# Computed minimum direct gap and ionisation energy of films that contain silicon

The table lists minimum direct gap and ionisation energy for 8 films that contain silicon. All values were calculated with rev-vdW-DF2 in CP2K. These calculations start from structures already relaxed with PBE.

\begin{tabular}{lrrrr}
\hline
crystal & crystal structure & film & minimum direct gap (eV) & ionisation energy (eV) \\
\hline
HfSiC2(11-20) & R3m & 9.9 Å & 0.877 & 3.9 \\
SnGeSiC(11-20) & P3m1 & 3.7 Å & 0.697 & 4.6 \\
Si3N4(0001) & P6\_3/m & 7.3 Å & 1.962 & 6.0 \\
SiGe2Sn(11-20) & P3m1 & 6.2 Å, H-capped & 2.131 & 5.2 \\
SiGe(11-20) & wurtzite & 7.9 Å, H-capped & 2.133 & 5.0 \\
SiSnC2(110) & I-42d & 6.7 Å & 0.518 & 5.3 \\
Si2Sn(110) & Imma & 7.7 Å, H-capped & 2.008 & 4.9 \\
HfTiSi2C4(11-20) & P3m1 & 8.1 Å & 1.018 & 4.1 \\
\hline
\end{tabular}

The minimum direct gap ranges from 0.518 eV for SiSnC2(110) to 2.133 eV for SiGe(11-20). In these data, the minimum direct gap does not follow the ionisation energy in any clear way. The mean minimum direct gap is 0.777 eV among the 4 crystals that contain carbon. It is 2.058 eV among the others.